The table lists 11 crystals of space group P6_3/mcm. For each one it gives the formation energy and mean nearest-neighbour distance. All values were calculated with PBEsol in VASP 6.6.1.

| crystal | formation energy (eV/atom) | mean nearest-neighbour distance (Å) |
|---|---|---|
| Ta5N6 | −1.33 | 2.14 |
| Ta5C6 | −0.20 | 2.19 |
| Ti2V3Ge3 | −0.43 | 2.49 |
| Ta3SnS6 | −1.10 | 2.50 |
| Ta3SnSe6 | −0.79 | 2.62 |
| Zr5As4 | −1.09 | 2.72 |
| Zr5Sb4 | −0.77 | 2.89 |
| Zr5Bi4 | −0.41 | 2.97 |
| Y5Ga3 | −0.52 | 2.99 |
| La5Si3 | −0.55 | 3.09 |
| Ca5Bi3 | −0.90 | 3.18 |

Knowing the formation energy of a crystal in this table tells you little about its mean nearest-neighbour distance. The formation energy climbs steadily in the series Zr5As4 −1.09 eV/atom, Zr5Sb4 −0.77 eV/atom, Zr5Bi4 −0.41 eV/atom. Each step replaces one element with the next one down the same group.